Computed maximum atomic spin moment and gap between filled and empty levels for point defects in crystals that contain germanium

For 11 point defects in crystals that contain germanium, we calculated the maximum atomic spin moment and gap between filled and empty levels. The calculations used PBE and were carried out in SIESTA. The crystal structures were relaxed beforehand with PBEsol.

```
crystal    crystal structure                                                defect  max. spin moment of an atom (μB)  gap between filled and empty levels (eV)
Si11Ge3                  R3m  Ge vacancy (next to 3 Ge and 1 Si), cell of 41 atoms                              0.00                                     0.000
SiGe5N8                  I-4                            Al-doped, cell of 28 atoms                              0.09                                     0.000
Si3GeO8                   C2                            Al-doped, cell of 24 atoms                              0.16                                     0.016
Si2GeO6                   C2                                               12.5% B                              0.26                                     0.141
Mg2GeSnO6                 R3            Mg vacancy (site 1 of 2), cell of 39 atoms                              0.31                                     0.117
SiGeSnN4                  Cc                            Nb-doped, cell of 28 atoms                              0.49                                     0.000
SiGeO4                  Cmmm                      F interstitial, cell of 25 atoms                              0.59                                     1.345
Li2ZnGeO4                 Pc                                               6.25% N                              0.72                                     0.681
Si3Ge3N8                  R3                          Ge vacancy, cell of 27 atoms                              0.73                                     0.000
GeO2                  P3_221                                               16.7% N                              0.88                                     0.916
Ge2SiN4               P2_1/m                          Si vacancy, cell of 27 atoms                              0.90                                     0.000
```

In this table, the gap between filled and empty levels and the maximum atomic spin moment show no clear relation.